## Crystals with the Heusler structure and their calculated lattice parameters a

The table below lists the lattice parameters a of 13 crystals with the Heusler structure, calculated with LAK in VASP. Note that the mean atomic mass column comes from the chemical formula, not from the calculations.

```
crystal   a (Å)  mean atomic mass (u)
MnCo2Si  5.6547                  50.2
VAlNi2   5.8184                  48.8
TiGaNi2  5.9212                  58.7
TaAlNi2  6.0068                  81.3
Ni2CuSn  6.0274                  74.9
LiAl2Pd  6.1070                  41.8
Ti2CuMo  6.2984                  63.8
HfAlPd2  6.4695                 104.6
LiMg2Zn  6.6197                  30.2
LiMg2Ga  6.6456                  31.3
Ca2AuN   6.7823                  72.8
NaLi2Sb  6.8323                  39.7
BaSrCd2  8.5119                 112.4
```

MnCo2Si shows the smallest lattice parameter a (5.6547 Å), and BaSrCd2 the largest (8.5119 Å). Within this table, knowing the lattice parameter a of a crystal tells one little about its mean atomic mass. Of the crystals listed, 4 contain nickel. Their mean lattice parameter a is 5.9435 Å, while the others have a mean of 6.6579 Å. TaAlNi2 and LiAl2Pd are practically equal in lattice parameter a (6.0068 Å, 6.1070 Å) yet differ clearly in mean atomic mass (81.3 u, 41.8 u).